GPAW calculations at the GLLB-SC level gave the effective electron mass and band gap of the 9 crystals of space group P3m1 listed here. Geometries were relaxed with PBE+D3(BJ) in a preceding step. Calculations of this kind do not show whether all of these crystals can be made, and some exist only on paper.

```
crystal      electron mass (mₑ)  band gap (eV)
W2Mo2Te3Se5               0.663           0.48
Pt2Sn2SeS7                0.393           0.95
Zr3TiSe4S4                0.764           0.67
CaClF                     1.247           8.58
HfSnS4                    0.583           2.01
ZrSnS4                    0.641           1.92
TiSnS4                    0.789           1.05
ZrHfSnSe6                 0.445           0.77
TiSn2SeS5                 0.781           0.54
```

No clear trend links effective electron mass and band gap across these crystals. In the series TiSnS4 0.789 mₑ, ZrSnS4 0.641 mₑ, HfSnS4 0.583 mₑ, one element moves down its group, and the effective electron mass falls at each step. CaClF has the largest effective electron mass in the table (1.247 mₑ), and Pt2Sn2SeS7 has the smallest (0.393 mₑ). The 6 crystals that contain tin have a mean effective electron mass of 0.605 mₑ, the others one of 0.891 mₑ.